# Table of distance to the site's neighbours and change in volume per atom for germanium-doped crystals

The table listed the distance to the site's neighbours and change in volume per atom of 6 germanium-doped crystals, calculated with WC in GPAW.

\begin{tabular}{lrrrr}
\hline
crystal & crystal structure & defect & mean distance to neighbours (Å) & change in volume (\%) \\
\hline
GaAs & zinc blende & Ge-doped, cell of 32 atoms & 2.503 & 1.076 \\
Ga3AlAs4 & P-42m & Ge-doped, −1.2\% biaxial strain in the (001) plane, cell of 32 atoms & 2.498 & 0.745 \\
ZrBeSi & P6\_3/mmc & Ge-doped, cell of 24 atoms & 2.177 & 0.492 \\
GaAl3N4 & P3m1 & Ge-doped, cell of 32 atoms & 1.949 & 0.814 \\
GaN & zinc blende & Ge-doped, cell of 32 atoms & 1.908 & 0.731 \\
CaLi2SiO4 & I-42m & Ge-doped, cell of 32 atoms & 1.776 & 1.565 \\
\hline
\end{tabular}

Of the crystals listed, Ge-doped GaAs had the largest distance to the site's neighbours, 2.503 Å, and Ge-doped CaLi2SiO4 had the smallest distance to the site's neighbours, 1.776 Å. The distance to the site's neighbours of a crystal here gave no useful indication of its change in volume per atom.